### Density, band gap and mean nearest-neighbour distance of crystals that contain oxygen from calculation

The table lists the density, band gap and mean nearest-neighbour distance of 18 crystals that contain oxygen, calculated with PBEsol in Quantum ESPRESSO. Unlike the other columns, the mean atomic mass requires no calculation beyond the formula.

```
crystal           structure  mean atomic mass (u)  density (g/cm³)  band gap (eV)  mean nearest-neighbour distance (Å)
SiO2                   C2/c                  20.0              2.2           5.68                               1.6152
Li8Se3O               Pm-3m                  25.7              2.9           2.33                               2.3021
Li2TiMoO4             P-6m2                  27.7              5.2           0.00                               2.0377
MgZnO2                 Pmmn                  30.4              5.3           2.37                               2.1061
SrCaO4                 I422                  31.9              4.3           2.59                               1.8379
TiGe2O6                C222                  32.1              3.0           4.11                               1.7486
YAlO3      cubic perovskite                  32.8              5.5           2.82                               1.9919
AlGaCu2O4              C2/m                  36.0              5.7           1.41                               1.8719
ZrGe2O6                C222                  36.9              3.2           4.16                               1.7641
ZrO2                 rutile                  41.1              5.4           3.59                               2.0977
LiPbBO4                 I-4                  41.3              5.9           1.42                               1.6312
Cr3O                  P-31c                  43.0              7.2           0.00                               1.9806
Sr2TiSnO6            P4/mbm                  43.8              5.8           2.04                               2.1010
TiTaO4                 Cmmm                  48.8              7.3           0.00                               1.9957
HfTi2WO8                 P2                  48.8              6.6           0.00                               1.9587
ZrHf2GeO8             I-42m                  54.1              8.4           4.29                               1.9390
Rb2O                 rutile                  62.3              3.5           0.23                               2.7546
ZrTiPb2O6            P4/mcc                  64.9              8.3           2.06                               2.1171
```

ZrHf2GeO8 shows the highest density in the table, 8.4 g/cm³, while SiO2 shows the lowest, 2.2 g/cm³. The mean atomic mass and the density tend to rise together: a higher mean atomic mass usually comes with a higher density. Rb2O does not follow this tendency: its mean atomic mass is higher than that of AlGaCu2O4 (62.3 u compared with 36.0 u), yet its density is lower (3.5 g/cm³ compared with 5.7 g/cm³). Density is mean atomic mass over volume per atom, so the larger volume per atom of Rb2O (29.628 Å³, against 10.413 Å³ for AlGaCu2O4) makes it the less dense crystal even though its atoms are heavier.